For 9 point defects in crystals that contain cadmium, the table gives outward shift of the neighbours and maximum gap near the Fermi level. The values come from LDA calculations that I run in Quantum ESPRESSO.

```
crystal,crystal structure,defect,mean outward shift of neighbours (Å),max. gap near the Fermi level (eV)
Cd4Te3Se,R3m,"Cd vacancy (site 2 of 2), −3% biaxial strain in the (111) plane, cell of 31 atoms",-0.384,0.403
MgZn4CdO6,P3m1,"O vacancy (site 1 of 6), cell of 35 atoms",-0.257,1.128
Al2CdS4,spinel,"S vacancy, cell of 27 atoms",-0.216,1.334
Zn3CdO4,P3m1,"O vacancy (site 3 of 4), cell of 31 atoms",-0.175,0.954
Cd6TeSe2S3,Cm,"Cd vacancy (site 5 of 6), cell of 35 atoms",-0.099,0.666
Cd2SeS,Pmn2_1,"S-on-Se antisite, cell of 32 atoms",-0.088,0.622
ZnCd3S4,Cm,"Cd-on-Zn antisite, cell of 32 atoms",0.165,1.052
CdSnO3,R-3,"Sn vacancy, cell of 39 atoms",0.186,0.906
MgZn3Cd2O6,P3m1,"Zn vacancy (site 1 of 3), cell of 35 atoms",0.303,0.427
```

The outward shift of the neighbours tells you little about the maximum gap near the Fermi level here. The two show no clear link in this table. The crystals that contain selenium (3 of them) have a mean maximum gap near the Fermi level of 0.564 eV, the others one of 0.967 eV. The S vacancy in Al2CdS4 has the largest maximum gap near the Fermi level in the table, 1.334 eV, and the Cd vacancy in Cd4Te3Se the smallest, 0.403 eV.